### Crystals of space group P6_3/mmc: calculated formation energy, maximum atomic spin moment and volume per atom

The table lists formation energy, maximum atomic spin moment and volume per atom for 10 crystals of space group P6_3/mmc, all calculated at the PBE level with VASP.

| crystal | formation energy (eV/atom) | max. spin moment of an atom (μB) | volume per atom (Å³) |
|---|---|---|---|
| Sc4CrB3 | 0.247 | 3.7 | 16.7 |
| Mn9CoRe4 | 0.336 | 3.0 | 14.4 |
| Ta2GaFe3 | −0.275 | 1.6 | 13.6 |
| InCoCu | 0.191 | 1.3 | 14.7 |
| Co3Mo | −0.064 | 0.4 | 11.5 |
| Zr2Nb3Fe | −0.058 | 0.0 | 18.9 |
| V2Ni3Sb4 | −0.147 | 0.0 | 17.7 |
| Zr2NiP2 | −1.319 | 0.0 | 16.1 |
| Hf2Cr3Ir | −0.379 | 0.0 | 15.2 |
| LuNiP | −1.219 | 0.0 | 16.0 |

Broadly, where the maximum atomic spin moment is larger, the formation energy is higher too. Compare Ta2GaFe3 with Zr2Nb3Fe. The maximum atomic spin moment of Ta2GaFe3 is 1.6 μB, that of Zr2Nb3Fe 0.0 μB, and yet the formation energy of Ta2GaFe3 (−0.275 eV/atom) is lower than that of Zr2Nb3Fe (−0.058 eV/atom).